### Crystals of space group P31m that contain phosphorus: estimated Vickers hardness and volume per atom

We report here the estimated Vickers hardness and volume per atom of 14 crystals of space group P31m that contain phosphorus, as calculated at the PBEsol level in the unnamed plane-wave code.

```
crystal        estimated Vickers hardness (GPa)  volume per atom (Å³)
B6PN5                                     45.46                  6.78
B6P5N                                     26.74                 10.48
B6SbP5                                    22.02                 12.42
GaB5P6                                    19.49                 12.74
B6Sb5P                                    14.68                 16.55
Ga6PN5                                    13.71                 12.58
Ga6P5N                                     8.57                 18.35
Al3Ga2InP6                                 6.65                 21.07
Al5InP6                                    6.30                 21.17
Al3GaIn2P6                                 6.11                 21.91
AlGa2In3P6                                 5.81                 22.73
GaIn5P6                                    5.18                 24.41
Al3In3SbAs3P2                              4.74                 25.38
Al3In3Sb2As3P                              4.39                 26.91
```

The largest volume per atom in the table is that of Al3In3Sb2As3P (26.91 Å³), and the smallest is that of B6PN5 (6.78 Å³). The volume per atom broadly decreases as the estimated Vickers hardness increases across the table. The comparison of GaB5P6 with Ga6PN5 runs counter to this trend. Although GaB5P6 has the higher estimated Vickers hardness of the two (19.49 GPa against 13.71 GPa), its volume per atom is larger (12.74 Å³ against 12.58 Å³). Separating the table into the 7 crystals that contain indium and the others gives mean volumes per atom of 23.37 Å³ and 12.84 Å³ respectively.